Computed mean nearest-neighbour distances for crystals of space group Pca2_1

The table lists the mean nearest-neighbour distances of 9 crystals of space group Pca2_1, calculated with PET-MAD-S 1.6 in UPET. Mean atomic masses are obtained from the chemical formula, not from the calculations.

```
crystal  mean atomic mass (u)  mean nearest-neighbour distance (Å)
AlBN2                    16.5                                 1.66
GaAlN2                   31.2                                 1.90
ScAlN2                   25.0                                 1.94
HfO2                     70.2                                 2.06
ZrO2                     41.1                                 2.07
CuSeS                    58.2                                 2.27
PtGeSe                  115.6                                 2.47
PdSnS                    85.7                                 2.50
CdHgS2                   94.3                                 2.55
```

In general, the mean atomic mass is higher where the mean nearest-neighbour distance is larger. ScAlN2 does not follow this tendency: its mean nearest-neighbour distance is larger than that of GaAlN2 (1.94 Å compared with 1.90 Å), yet its mean atomic mass is lower (25.0 u compared with 31.2 u). Among these crystals, the mean nearest-neighbour distance is largest for CdHgS2, at 2.55 Å, and smallest for AlBN2, at 1.66 Å.